Below are 9 point defects in crystals that contain aluminium with their maximum atomic spin moment and maximum gap near the Fermi level. All values are calculated, with PBE+D3 in GPAW 26.7.0. For the structures I relied on a prior relaxation with PBE.

| crystal | crystal structure | defect | max. spin moment of an atom (μB) | max. gap near the Fermi level (eV) |
|---|---|---|---|---|
| Al2Ga2As3P | Cm | Ga-on-As antisite (site 3 of 3), cell of 32 atoms | 0.0 | 0.34 |
| Al2GaInP4 | P-42m | Pb-doped, cell of 32 atoms | 0.1 | 0.89 |
| AlInCdO4 | Imma | Cd-on-In antisite, cell of 28 atoms | 0.1 | 1.01 |
| AlGa2N3 | P3m1 | Ga interstitial, cell of 37 atoms | 0.2 | 1.05 |
| GaAlP2 | P3m1 | Ga vacancy, cell of 35 atoms | 0.1 | 1.28 |
| Al2S3 | Cc | I-doped, cell of 30 atoms | 0.2 | 1.89 |
| Al3InO6 | R3 | 4.17% N | 0.3 | 2.02 |
| AlGaO3 | C2/m | 16.7% Mg | 0.1 | 2.99 |
| Al3GaO6 | R3 | Ga vacancy, cell of 39 atoms | 0.3 | 4.27 |

As a rule, the maximum gap near the Fermi level and the maximum atomic spin moment rise together in this table, though not in every case. One deviation concerns AlGaO3 with 16.7% Mg and the Ga interstitial in AlGa2N3: with 2.99 eV against 1.05 eV, AlGaO3 with 16.7% Mg has the larger maximum gap near the Fermi level, yet its maximum atomic spin moment, 0.1 μB, is smaller than the 0.2 μB of the Ga interstitial in AlGa2N3. I split the table into the 4 crystals that contain oxygen and the others. The mean maximum gap near the Fermi level is 2.57 eV for the first group and 1.09 eV for the second.